# Calculated Debye temperature, minimum optical phonon frequency and Poisson's ratio of crystals of space group Imm2

Calculated values of Debye temperature, minimum optical phonon frequency and Poisson's ratio for 14 crystals of space group Imm2 are collected in the table. All calculations used PBEsol and were run in the unnamed plane-wave code.

\begin{tabular}{lrrr}
\hline
crystal & elastic Debye temperature (K) & min. optical phonon at Γ (cm⁻¹) & Poisson's ratio \\
\hline
HfAu7Pt & 150.1 & 63.73 & 0.43 \\
Cd2HgSeS2 & 186.0 & 29.93 & 0.37 \\
Mg2Zn2CdTe5 & 189.2 & 31.65 & 0.33 \\
In5As4P & 247.1 & 43.96 & 0.29 \\
Zn4BeTe2Se3 & 269.9 & 44.82 & 0.29 \\
SrHf2PbO6 & 413.7 & 38.79 & 0.29 \\
HfSiGeSnO8 & 619.4 & 50.61 & 0.29 \\
GaIn2Sb3 & 210.4 & 39.35 & 0.28 \\
Al3As2P & 420.1 & 92.18 & 0.27 \\
HfTaMoC3 & 605.2 & 111.82 & 0.23 \\
TiTaWC3 & 655.3 & 112.27 & 0.23 \\
TiTaNbC3 & 726.5 & 168.86 & 0.21 \\
TaVN2 & 735.5 & 286.48 & 0.21 \\
TaNbN2 & 702.0 & 195.75 & 0.20 \\
\hline
\end{tabular}

Crystals with a higher Debye temperature tend to have a higher minimum optical phonon frequency as well. SrHf2PbO6 is an exception: its Debye temperature is higher than that of HfAu7Pt (413.7 K against 150.1 K), yet its minimum optical phonon frequency is lower (38.79 cm⁻¹ against 63.73 cm⁻¹). The Debye temperature is 726.5 K for TiTaNbC3 and 735.5 K for TaVN2, nearly equal, whereas the minimum optical phonon frequency is clearly different at 168.86 cm⁻¹ and 286.48 cm⁻¹ respectively. Of the crystals listed, 5 contain tantalum. Their minimum optical phonon frequency averages 175.04 cm⁻¹, that of the others 48.34 cm⁻¹. TaVN2 has the highest minimum optical phonon frequency in the table, at 286.48 cm⁻¹, and Cd2HgSeS2 the lowest, at 29.93 cm⁻¹.